14 crystals that contain oxygen with their densities, calculated with SevenNet-0 in SevenNet 0.13.0. Mean atomic mass: from the formula, not from the calculations.

```
crystal      structure  density (g/cm³)  mean atomic mass (u)
Si3SnO8           P3m1            2.311                  27.6
Mg5Cu2O7        I4/mmm            4.439                  25.8
YInSiGeO7           P1            4.697                  37.9
BaSrTi2O6          R3m            5.345                  41.7
SrLi2TaNbO7     P4/mmm            5.478                  40.6
AlGaCu2O4         Pnnm            5.537                  36.0
Ba2LaVO6          C2/m            5.959                  56.1
Sr2TiPbO6        Fm-3m            6.323                  52.6
ZrHfTi2O8        P-4m2            6.333                  41.1
BaTi2PbO6         Amm2            6.697                  53.6
Sr3Hf2O7        I4/mmm            6.769                  61.0
HfTiO4            Pmmm            6.846                  48.4
Zr3HfO8         P4/mmm            7.135                  48.3
ZrHf2Pb3O9        Cmmm            9.213                  80.9
```

- Crystals with a higher mean atomic mass mostly have a higher density.
- For Ba2LaVO6 the mean atomic mass is higher than for Zr3HfO8 (56.1 u, 48.3 u), but the density is lower (5.959 g/cm³, 7.135 g/cm³).
- Although its atoms are heavier, Ba2LaVO6 has the lower density of the two. Its volume per atom, 15.62 Å³ compared with 11.25 Å³ for Zr3HfO8, more than offsets the extra mass.